Density and volume per atom of elemental crystals

We calculated the density and volume per atom of 7 elemental crystals with PBE+D3(BJ), using VASP, and collected the results in the table.

| crystal | density (g/cm³) | volume per atom (Å³) |
|---|---|---|
| Be (hcp) | 2.01 | 7.44 |
| C (Fmmm) | 2.25 | 8.85 |
| P (P4mm) | 3.69 | 13.95 |
| Zn (hcp) | 7.56 | 14.36 |
| Al (P-1) | 2.84 | 15.79 |
| Hg (Cmcm) | 12.84 | 25.94 |
| Se (P-3m1) | 4.16 | 31.53 |

The largest volume per atom in the table belongs to Se (31.53 Å³), the smallest to Be (7.44 Å³). There is a clear tendency in the table. Crystals whose density is higher usually have a volume per atom that is larger. An exception is P: its density is higher than that of Al (3.69 g/cm³ against 2.84 g/cm³), yet its volume per atom is smaller (13.95 Å³ against 15.79 Å³). To find a density, divide the mean atomic mass in u by the volume per atom in Å³, then multiply by 1.6605. The result is in g/cm³.